## Computed values of band gaps for crystals that contain aluminium

This table presents the band gaps of 9 crystals that contain aluminium. The values were computed with r2SCAN+rVV10 using VASP. The crystal structures used in these calculations had previously been relaxed with PBEsol. The column for mean atomic mass follows from the formula of each crystal and does not depend on the calculations.

| crystal | structure | mean atomic mass (u) | band gap (eV) |
|---|---|---|---|
| Al2GaIn3Sb3As3 | Cm | 88.2 | 0.00 |
| TiAl5AgW2 | Fmm2 | 73.1 | 0.00 |
| Al4InSb2As3 | R3m | 69.1 | 0.85 |
| Al2SnPbO6 | Fm-3m | 47.6 | 0.00 |
| AlGa2P3 | P3m1 | 43.2 | 1.82 |
| ZnAlInO4 | R3m | 38.7 | 2.36 |
| Mn2AlB2 | Cmmm | 31.7 | 0.00 |
| Al6GaInN8 | Pm | 28.7 | 2.96 |
| AlGaB2N4 | Cm | 21.8 | 4.41 |

A higher mean atomic mass is usually accompanied by a smaller band gap in this table. Not every crystal fits. Al4InSb2As3 has a higher mean atomic mass than Mn2AlB2 (69.1 u against 31.7 u), but a larger band gap (0.85 eV against 0.00 eV). Averaged over the 4 crystals that contain gallium, the band gap is 2.30 eV. For the remaining crystals the average is 0.64 eV.